# Band gap and ionisation energy for a set of films with (110) faces

The table below lists band gap and ionisation energy for 13 films with (110) faces. All values were calculated with LDA in GPAW. Structural relaxation was done separately, with r2SCAN.

| crystal | crystal structure | film | band gap (eV) | ionisation energy (eV) |
|---|---|---|---|---|
| ZnSe(110) | zinc blende | 8.0 Å | 1.8 | 5.9 |
| RbBr(110) | rock salt | 12.4 Å | 3.5 | 5.6 |
| HgTe(110) | zinc blende | 11.5 Å | 0.3 | 5.1 |
| InSb(110) | zinc blende | 9.3 Å | 0.7 | 4.6 |
| ZnO(110) | zinc blende | 11.3 Å | 1.1 | 6.3 |
| SrCaTe2(110) | P4/mmm | 12.9 Å | 1.7 | 4.8 |
| HfSnS4(110) | Imma | 10.4 Å | 1.0 | 6.3 |
| InCuSe2(110) | I-42d | 8.2 Å | 0.6 | 5.3 |
| SiO2(110) | rutile | 11.9 Å | 4.0 | 8.3 |
| InAs(110) | zinc blende | 8.6 Å | 0.8 | 5.0 |
| Al3SbAs2(110) | – | 12 Å, Sb at the surface | 0.5 | 4.8 |
| SnC(110) | zinc blende | 10.8 Å, H-capped | 1.6 | 4.6 |
| C(110) | diamond | 3.8 Å, H-capped | 2.8 | 4.1 |

The ionisation energy ranges from 4.1 eV for C(110) to 8.3 eV for SiO2(110). Across these crystals, the ionisation energy gives little guide to the band gap.